### Effective hole mass and volume per atom of crystals that contain molybdenum

The following table collects the effective hole mass and volume per atom for 7 crystals that contain molybdenum. Every entry comes from a calculation with rev-vdW-DF2 in VASP.

| crystal | hole mass (mₑ) | volume per atom (Å³) |
|---|---|---|
| Hg2MoO4 (P2_1/c) | 0.8 | 18.130 |
| W3MoSe8 (Pmm2) | 0.9 | 20.588 |
| WMoSe4 (P-6m2) | 0.9 | 20.552 |
| Mo4TeSe4S3 (P3m1) | 1.1 | 20.011 |
| WMoTe3S (Pmc2_1) | 1.7 | 23.785 |
| Mo4Te4Se3S (Cm) | 1.8 | 22.674 |
| CdMoTeO6 (P-42_1m) | 1.8 | 14.139 |

The largest volume per atom in the table belongs to WMoTe3S (23.785 Å³). The smallest belongs to CdMoTeO6 (14.139 Å³). Comparing effective hole mass with volume per atom, we find no clear relation between the two in this table. If we pick out the 3 crystals that contain sulfur, their mean volume per atom is 22.157 Å³, compared with 18.352 Å³ for the remaining ones. Keep in mind that some of these crystals exist only on paper, and calculations of this kind cannot tell us whether all of them can be made.